Calculated band gaps, crystals that contain oxygen

For 16 crystals that contain oxygen I ran G0W0@PBE calculations in VASP 6.6.1. The table gives the resulting band gaps. Before computing the values, I relaxed the structures with PBE. Unlike the other columns, the mean atomic mass needs no calculation. The formula gives it.

| crystal | structure | band gap (eV) | mean atomic mass (u) |
|---|---|---|---|
| Li2H2SO | Pm | 5.341 | 10.7 |
| ZnBe3O4 | Amm2 | 5.911 | 19.6 |
| VAlO4 | I-4m2 | 1.610 | 23.7 |
| AlGaCu2O4 | P-3m1 | 2.333 | 36.0 |
| Y3ScO6 | R3 | 6.194 | 40.8 |
| LaAlO3 | I4/mcm | 4.833 | 42.8 |
| Zr2HfTiO8 | P-42m | 5.197 | 44.7 |
| LaNbO4 | P-4m2 | 2.354 | 49.3 |
| Sr2HfTiO6 | P4/mmm | 3.962 | 49.8 |
| BaNbSbO6 | P312 | 4.119 | 49.8 |
| LaGaO3 | R-3c | 4.870 | 51.3 |
| ZrHf2SnO8 | I-42m | 5.057 | 57.9 |
| WO3 | Cmcm | 2.319 | 58.0 |
| InAgO2 | P6_3/mmc | 1.327 | 63.7 |
| TiSnPb2O6 | Pmm2 | 3.268 | 67.7 |
| HfO2 | I4_1/amd | 6.282 | 70.2 |

The band gap is largest for HfO2, with 6.282 eV, and smallest for InAgO2, with 1.327 eV. There is no obvious link between the band gap and the mean atomic mass in these data. For Y3ScO6 and HfO2 the band gap is almost equal (6.194 eV, 6.282 eV). Their mean atomic masses differ clearly, 40.8 u and 70.2 u.